Minimum direct gap, electronic permittivity and maximum zone-centre phonon frequency without LO shift of crystals of space group Pnma

The table below lists the minimum direct gap, electronic permittivity and maximum zone-centre phonon frequency without LO shift of 6 crystals of space group Pnma, calculated with PBEsol in the unnamed plane-wave code.

| crystal | minimum direct gap (eV) | electronic relative permittivity | max. phonon at Γ, no LO shift (cm⁻¹) |
|---|---|---|---|
| BaBr2 | 4.11 | 3.85 | 133.0 |
| SrH2 | 3.67 | 4.32 | 1059.2 |
| BaH2 | 3.14 | 4.59 | 967.0 |
| CaH2 | 3.55 | 4.69 | 1139.9 |
| MgH2 | 3.20 | 5.99 | 1233.0 |
| BiBrO | 2.85 | 6.74 | 474.5 |

Where a crystal has a higher electronic permittivity than another, its minimum direct gap is in most cases smaller. An exception is found for CaH2 and BaH2: CaH2 has the higher electronic permittivity of the two (4.69 against 4.59), yet its minimum direct gap is larger (3.55 eV against 3.14 eV). No monotonic change in minimum direct gap is seen when one element is replaced by the next one down its group: MgH2 3.20 eV, CaH2 3.55 eV, SrH2 3.67 eV, BaH2 3.14 eV.